### Crystals of space group Immm: formation energy, density, density of states near the Fermi level and volume per atom

We report formation energy, density, density of states near the Fermi level and volume per atom of 16 crystals of space group Immm, all computed with r2SCAN using VASP 6.6.1.

```
crystal	formation energy (eV/atom)	density (g/cm³)	DOS within 0.2 eV of the Fermi level (states/eV per atom)	volume per atom (Å³)
GaIn3Te3Se	-0.370	6.5	0.4	27.94
K2Au3	-0.377	8.2	0.2	27.06
CuAg3Sn2	0.105	8.8	0.3	19.55
Ag8S	0.143	8.5	0.2	19.36
NiCuAg2Sn2	0.071	8.9	0.4	17.92
AgW3	0.606	16.9	0.6	16.23
Ag3SF2	-0.859	6.9	0.3	15.89
Ta2GeC	-0.203	12.3	0.2	15.12
Ag3H2S	0.195	6.9	0.1	14.25
Hf4TiB5	-0.435	10.0	0.5	13.58
Ta3NbSiC3	-0.245	11.5	0.4	12.58
Zr4HfN5	-1.991	8.5	0.3	11.95
NbMo3SiC3	0.287	7.7	0.7	11.95
GaSnH5	0.355	3.9	0.2	11.84
Hf3CN2	-1.788	13.5	0.2	11.81
Ta2VC3	-0.649	11.8	0.4	10.53
```

Among these crystals, GaIn3Te3Se shows the largest volume per atom and Ta2VC3 the smallest, with 27.94 Å³ and 10.53 Å³. Density and volume per atom show no clear relation in this table.

Dividing the mean atomic mass (u) by the volume per atom (Å³) and multiplying by 1.6605 yields the density in g/cm³. Crystals that contain carbon (5 in total) average 12.40 Å³ in volume per atom, the others 17.78 Å³.